Computed formation energy and band gap for crystals that contain sulfur

For 11 crystals that contain sulfur, the table gives the formation energy and band gap as calculated with r2SCAN in GPAW 26.7.0. Only the mean atomic mass derives from the formula itself, not from the calculations.

| crystal | formation energy (eV/atom) | mean atomic mass (u) | band gap (eV) |
|---|---|---|---|
| Na3CaYS4 (P-43m) | −1.59 | 36 | 3.41 |
| Zn3Se2S (R3) | −0.89 | 64 | 2.08 |
| SnSeS (Pc) | −0.41 | 77 | 1.84 |
| ScAl2InS6 (Cm) | −1.33 | 41 | 1.77 |
| LaTa2AlS8 (C2) | −1.30 | 65 | 1.03 |
| K3NaAg8S6 (Cm) | −0.59 | 66 | 0.33 |
| Sn4TeSe2S5 (Cm) | −0.43 | 77 | 0.32 |
| MoSn3S8 (R-3m) | −0.49 | 59 | 0.00 |
| Hg6Te5S (P-4m2) | −0.22 | 156 | 0.00 |
| In2TeS2 (I4/mmm) | −0.17 | 84 | 0.00 |
| Ni4Sb3S5 (R3) | −0.32 | 63 | 0.00 |

In2TeS2 has the highest formation energy in the table (−0.17 eV/atom), and Na3CaYS4 has the lowest formation energy (−1.59 eV/atom). In most cases, the crystal with the higher mean atomic mass also has the higher formation energy. Compared with MoSn3S8, LaTa2AlS8 has a higher mean atomic mass (65 u against 59 u) but a lower formation energy (−1.30 eV/atom against −0.49 eV/atom), contrary to the trend. The comparison of K3NaAg8S6 with Ni4Sb3S5 yields another exception. Here K3NaAg8S6 shows the higher mean atomic mass, 66 u against 63 u, and nonetheless its formation energy is lower, −0.59 eV/atom against −0.32 eV/atom.